## Crystals that contain niobium: elastic constant C12 and elastic constant C13

Below are the calculated elastic constant C12 and elastic constant C13 of 11 crystals that contain niobium. The calculations used SevenNet-0 as implemented in SevenNet.

```
crystal	structure	C12 (GPa)	C13 (GPa)
Li2TaNbS6	R3	30.54	28.77
KNbS3	R3m	38.66	31.41
LaNbGe3	P6_3/mmc	85.11	61.90
Ta2NbC3	I4/mmm	292.20	155.77
Ta3NbCr2C6	P3	196.24	168.68
TaNbC2	P-6m2	145.83	185.85
TiNbMoN3	P3m1	193.60	186.15
Nb3Co12Mo	P4/mmm	196.32	199.77
Ti2Ta2NbRu5	P4/mmm	206.98	214.46
Nb6CN2	P312	216.93	226.55
NbMoN2	P-6m2	257.39	235.33
```

On the whole, elastic constant C13 and elastic constant C12 rise together in this table: where the elastic constant C13 is higher, the elastic constant C12 is mostly higher too. A departure from this pattern is seen for Nb3Co12Mo and Ta2NbC3. Their elastic constants C13 are 199.77 GPa and 155.77 GPa, so Nb3Co12Mo has the higher elastic constant C13, but the elastic constants C12 are 196.32 GPa and 292.20 GPa, so the elastic constant C12 of Nb3Co12Mo is lower. Of all the entries, Ta2NbC3 reaches the highest elastic constant C12 and Li2TaNbS6 the lowest, with 292.20 GPa and 30.54 GPa respectively.